# Crystals of the Cu3Au type that contain iridium: entropy at 298 K, lattice parameter a and Poisson's ratio

Table contents: entropy at 298 K, lattice parameter a and Poisson's ratio of 8 crystals of the Cu3Au type that contain iridium, from PET-OMAD-S calculations performed with UPET.

```
crystal,entropy at 298 K (J/(K·mol of atoms)),a (Å),Poisson's ratio
ZrIr3,34.90,3.93,0.260
HfIr3,36.62,3.92,0.266
Pd3Ir,34.33,3.85,0.317
PtIr3,35.52,3.85,0.247
Ir3Ru,32.89,3.81,0.214
Rh3Ir,31.01,3.79,0.230
IrRu3,30.68,3.78,0.212
Cu3Ir,33.81,3.64,0.351
```

The lattice parameter a of ZrIr3, 3.93 Å, is the maximum of the set. The minimum, 3.64 Å, belongs to Cu3Ir. In most cases the entropy at 298 K is higher where the lattice parameter a is larger. Rh3Ir deviates from this trend: its lattice parameter a (3.79 Å) exceeds that of Cu3Ir (3.64 Å), yet its entropy at 298 K (31.01 J/(K·mol of atoms)) is lower than that of Cu3Ir (33.81 J/(K·mol of atoms)).